Computed effective electron masses for a set of crystals of space group P3m1

We calculated the effective electron masses of 7 crystals of space group P3m1 with revPBE as implemented in Quantum ESPRESSO, and the values are collected in the table. Before the properties were calculated, each structure had been relaxed at the PBEsol level. The mean atomic mass in the table was obtained from the chemical formula and was not a result of the calculations.

\begin{tabular}{lrr}
\hline
crystal & mean atomic mass (u) & electron mass (mₑ) \\
\hline
ZnHgS2 & 82.52 & 0.1 \\
ScInN2 & 46.95 & 0.2 \\
AlGaB2N4 & 21.79 & 0.7 \\
HfSiC2 & 57.65 & 0.6 \\
TiSiC2 & 24.99 & 0.8 \\
BeHgS2 & 68.43 & 0.2 \\
MgHgS2 & 72.25 & 0.1 \\
\hline
\end{tabular}

The 3 crystals that contain sulfur had a mean effective electron mass of 0.1 mₑ, compared with 0.6 mₑ for the remainder. In most cases, a higher mean atomic mass was accompanied by a smaller effective electron mass. For HfSiC2 and ScInN2, the relation was reversed: HfSiC2 had the higher mean atomic mass (57.65 u, compared with 46.95 u), yet its effective electron mass (0.6 mₑ) was larger than that of ScInN2 (0.2 mₑ).